# The gap between filled and empty levels and maximum atomic spin moment of point defects in crystals that contain gold

We calculated the gap between filled and empty levels and maximum atomic spin moment for 7 point defects in crystals that contain gold with PBEsol in GPAW, and the results are listed below.

```json
[
  {"crystal": "Na3AuS2", "crystal structure": "R-3c", "defect": "H interstitial, cell of 25 atoms", "gap between filled and empty levels (eV)": 0.41, "max. spin moment of an atom (μB)": 0.193},
  {"crystal": "AlAuAsBr", "crystal structure": "Cc", "defect": "Si-doped, cell of 32 atoms", "gap between filled and empty levels (eV)": 0.32, "max. spin moment of an atom (μB)": 0.178},
  {"crystal": "CrAuS2", "crystal structure": "R-3m", "defect": "Cr-on-Au antisite, cell of 32 atoms", "gap between filled and empty levels (eV)": 0.15, "max. spin moment of an atom (μB)": 3.569},
  {"crystal": "Cs4Au6S5", "crystal structure": "P31m", "defect": "Au vacancy, cell of 29 atoms", "gap between filled and empty levels (eV)": 0.06, "max. spin moment of an atom (μB)": 0.149},
  {"crystal": "Cs6CuAuO2", "crystal structure": "P-6m2", "defect": "Cs vacancy (site 2 of 2), cell of 29 atoms", "gap between filled and empty levels (eV)": 0.05, "max. spin moment of an atom (μB)": 0.143},
  {"crystal": "NaAuO2", "crystal structure": "Cmcm", "defect": "Au vacancy, cell of 31 atoms", "gap between filled and empty levels (eV)": 0.00, "max. spin moment of an atom (μB)": 0.237},
  {"crystal": "CuAuO", "crystal structure": "Cmme", "defect": "Co-doped, cell of 24 atoms", "gap between filled and empty levels (eV)": 0.00, "max. spin moment of an atom (μB)": 1.858}
]
```

The gap between filled and empty levels does not follow the maximum atomic spin moment in any clear way for these crystals. Of all the crystals in the table, the Cr-on-Au antisite in CrAuS2 has the largest maximum atomic spin moment, 3.569 μB, and the Cs vacancy in Cs6CuAuO2 has the smallest, 0.143 μB.